Each row holds one of 9 crystals of space group P2/m that contain platinum. The columns give transverse speed of sound and Young's modulus. The values come from calculations with EAM in LAMMPS 22 Jul 2025.

| crystal | transverse speed of sound (km/s) | Young's modulus (GPa) |
|---|---|---|
| AgAu2Pt | 1.36 | 92.8 |
| Au2PdPt | 1.43 | 104.5 |
| Cu2AgPt | 1.80 | 114.7 |
| FeNiPt2 | 1.82 | 151.5 |
| FeCoNiPt | 1.93 | 135.9 |
| FeNiPdPt | 1.99 | 146.6 |
| Co2CuPt | 2.02 | 146.4 |
| Ni2PdPt | 2.05 | 155.9 |
| Fe2Ni8PdPt | 2.47 | 173.1 |

Crystals with a higher transverse speed of sound mostly have a higher Young's modulus as well. The rule has exceptions. The tendency fails for Co2CuPt and FeNiPt2. The transverse speed of sound is 2.02 km/s for Co2CuPt and 1.82 km/s for FeNiPt2. The Young's modulus is 146.4 GPa for Co2CuPt and 151.5 GPa for FeNiPt2, so that of Co2CuPt is lower. Averaged over the 5 crystals that contain nickel, the Young's modulus is 152.6 GPa. Averaged over the others, it is 114.6 GPa.